Computed distance to the site's neighbours and change in volume per atom for tantalum-doped crystals that contain oxygen

The table below holds the distance to the site's neighbours and change in volume per atom of 13 tantalum-doped crystals that contain oxygen. All values were calculated with SevenNet-0 in SevenNet.

| crystal | crystal structure | defect | mean distance to neighbours (Å) | change in volume (%) |
|---|---|---|---|---|
| SiGeO4 | Cmmm | Ta-doped, cell of 24 atoms | 2.00 | 4.050 |
| GeO2 | P4_2/mnm | Ta-doped, cell of 48 atoms | 1.99 | 1.921 |
| YVO4 | I4_1/amd | Ta-doped, cell of 36 atoms | 1.85 | 1.539 |
| TiRuO4 | Cmmm | Ta-doped, cell of 24 atoms | 2.00 | 1.524 |
| MgMoO4 | P2/c | Ta-doped, cell of 24 atoms | 1.93 | 1.111 |
| GeSn3O8 | Immm | Ta-doped, cell of 24 atoms | 2.02 | 0.709 |
| HfSnO4 | Pmn2_1 | Ta-doped, cell of 24 atoms | 2.03 | 0.500 |
| HfO2 | P4_2/nmc | Ta-doped, −2% biaxial strain in the (001) plane, cell of 24 atoms | 1.96 | 0.174 |
| Sr2AlMoO6 | Fm-3m | Ta-doped, cell of 40 atoms | 2.00 | 0.108 |
| MgCdSn2O6 | R3 | Ta-doped, cell of 40 atoms | 2.03 | 0.075 |
| Zr3HfO8 | I-42m | Ta-doped, cell of 24 atoms | 1.95 | -0.068 |
| ZrHfSi2O8 | I-4m2 | Ta-doped, cell of 48 atoms | 2.15 | -0.377 |
| KNbO3 | R3m | Ta-doped, cell of 35 atoms | 1.92 | -0.590 |

The distance to the site's neighbours does not follow the change in volume per atom in any clear way here. In the table, the largest distance to the site's neighbours belongs to Ta-doped ZrHfSi2O8 (2.15 Å) and the smallest distance to the site's neighbours to Ta-doped YVO4 (1.85 Å).